Calculated minimum direct gap, volume per atom and effective electron mass of crystals of four elements

The minimum direct gap, volume per atom and effective electron mass given here for 7 crystals of four elements were calculated, with PBE as the method and Quantum ESPRESSO 7.5 as the code. No calculation was needed for the mean atomic mass, which is given by the formula.

| crystal | minimum direct gap (eV) | volume per atom (Å³) | electron mass (mₑ) | mean atomic mass (u) |
|---|---|---|---|---|
| Zr2HfTiO8 (C222) | 3.0 | 13.71 | 0.92 | 44.73 |
| TaNbH2O6 (R-3) | 2.7 | 9.08 | 0.57 | 37.19 |
| K2TaNbO6 (Fm-3m) | 1.8 | 13.05 | 0.41 | 44.80 |
| BaNaGaF6 (P312) | 6.0 | 16.81 | 0.58 | 38.23 |
| TaNbAg2O6 (R-3) | 1.6 | 12.43 | 0.46 | 58.56 |
| KScTeS (R3m) | 1.3 | 27.76 | 0.71 | 60.93 |
| Zr2Co2BiSb (R3m) | 1.0 | 19.44 | 1.72 | 105.18 |

Of all entries, Zr2Co2BiSb has the largest effective electron mass (1.72 mₑ), while K2TaNbO6 has the smallest (0.41 mₑ). As a rule, the volume per atom tends to be larger where the effective electron mass is larger.

Against the tendency, the volume per atom of TaNbH2O6 is smaller than that of K2TaNbO6 (9.08 Å³ against 13.05 Å³), even though TaNbH2O6 has the larger effective electron mass (0.57 mₑ against 0.41 mₑ). With 0.57 mₑ and 0.58 mₑ, TaNbH2O6 and BaNaGaF6 are nearly equal in effective electron mass, yet the volume per atom is 9.08 Å³ for TaNbH2O6 and 16.81 Å³ for BaNaGaF6.